## The distance to the site's neighbours and change in volume per atom of point defects in crystals that contain indium

The distance to the site's neighbours and change in volume per atom of 13 point defects in crystals that contain indium were calculated with PBEsol by means of VASP. The values are reported in the table below.

```
crystal     crystal structure                      defect  mean distance to neighbours (Å)  change in volume (%)
GaIn2As2P                P3m1  Pb-doped, cell of 24 atoms                             2.72                  1.71
GaInO3                    R3c  Sn-doped, cell of 40 atoms                             2.12                  1.08
Al5InP6                  P3m1                     4.17% C                             2.02                 -2.36
GaIn7As8                 Pmm2   N-doped, cell of 32 atoms                             2.17                 -3.78
MgInBr3                  Pnma                    8.33% Te                             2.91                  0.21
Ga2InN3                P6_3mc  Pb-doped, cell of 36 atoms                             2.20                  1.31
Al2In3As4N                R3m  Zn-doped, cell of 30 atoms                             2.43                 -0.38
Sc3In2N5                 C2/m  Hf-doped, cell of 30 atoms                             2.22                  0.22
Sc3InN4                  R-3m  Pb-doped, cell of 32 atoms                             2.32                  0.80
InAuTe2                  P3m1  Cd-doped, cell of 36 atoms                             2.86                 -0.55
Sc3AlInN5                  Cm  Hf-doped, cell of 30 atoms                             2.20                  0.19
ScIn3N4                 Pm-3m                     6.25% C                             2.30                  0.53
In5BiSb4                 Imm2                    12.5% Se                             2.78                 -0.28
```

Within this set of crystals, the distance to the site's neighbours shows no evident dependence on the change in volume per atom. Among the crystals listed, Pb-doped GaIn2As2P has the largest change in volume per atom, at 1.71 %, whereas the smallest change in volume per atom, -3.78 %, belongs to N-doped GaIn7As8.